Each row holds one of 14 point defects in crystals that contain selenium, together with its change in volume per atom and distance to the site's neighbours. The values come from PBE calculations run in VASP.

```
crystal     crystal structure                      defect  change in volume (%)  mean distance to neighbours (Å)
Cu2ZnSnSe4              I-42m   V-doped, cell of 32 atoms                  −2.1                           2.4043
Zn3Se2S                  P3m1  As-doped, cell of 24 atoms                  −0.2                           2.4322
Mg3Zn3SeS5               P3m1                        5% P                   0.4                           2.4545
Zn3HgSeS3                P3m1  Ga-doped, cell of 32 atoms                  −0.5                           2.4920
InCuSe2                 I-42d                      25% Ti                  −2.2                           2.5019
Zn5Hg3Se8                  Pm                    12.5% As                  −0.6                           2.5369
ZrSe                NiAs type  Hf-doped, cell of 36 atoms                  −0.2                           2.7443
MnSe                NiAs type  Au-doped, cell of 36 atoms                   0.9                           2.7731
Pb6SeS5                 P-3m1                    5.56% Cu                  −1.1                           2.7885
Cd4Te3Se                P-43m                    16.7% Bi                   0.9                           2.8782
Cd2SeS                   R-3m                      25% Cl                   2.4                           2.9000
Hg2SeS                   P3m1  Cl-doped, cell of 36 atoms                   1.0                           2.9797
Sn2TeSe                  R-3m                     12.5% I                   2.0                           3.3376
SnPb4Se5                 R-3m                      20% Bi                   3.5                           3.3378
```

A larger distance to the site's neighbours usually goes with a larger change in volume per atom in this table, with some exceptions. Not every pair follows this. Pb6SeS5 with 5.56% Cu has a larger distance to the site's neighbours than Mg3Zn3SeS5 with 5% P, 2.7885 Å against 2.4545 Å, yet its change in volume per atom is smaller: −1.1 % against 0.4 %. The largest distance to the site's neighbours in the table belongs to SnPb4Se5 with 20% Bi, at 3.3378 Å, and the smallest to V-doped Cu2ZnSnSe4, at 2.4043 Å.